Below are the minimum optical phonon frequency and density of states near the Fermi level of 6 crystals that contain actinium, all calculated with PBEsol using VASP.

```
crystal            min. optical phonon at Γ (cm⁻¹)  DOS within 0.2 eV of the Fermi level (states/eV per atom)
AcN (wurtzite)                               61.32                                                      0.073
AcH2 (fluorite)                             814.56                                                      0.300
Ac2ZnSn (Heusler)                            85.91                                                      0.866
Ac2ZnGe (Heusler)                            93.52                                                      0.877
Ac2ZnPb (Heusler)                            81.37                                                      0.957
Ac2ZnHg (Heusler)                            64.91                                                      1.024
```

There is no clear trend linking the minimum optical phonon frequency to the density of states near the Fermi level in these results. The density of states near the Fermi level is highest for Ac2ZnHg (1.024 states/eV per atom) and lowest for AcN (0.073 states/eV per atom). Along Ac2ZnGe 0.877 states/eV per atom, Ac2ZnSn 0.866 states/eV per atom, Ac2ZnPb 0.957 states/eV per atom, where one element moves down its group, the density of states near the Fermi level follows no steady trend.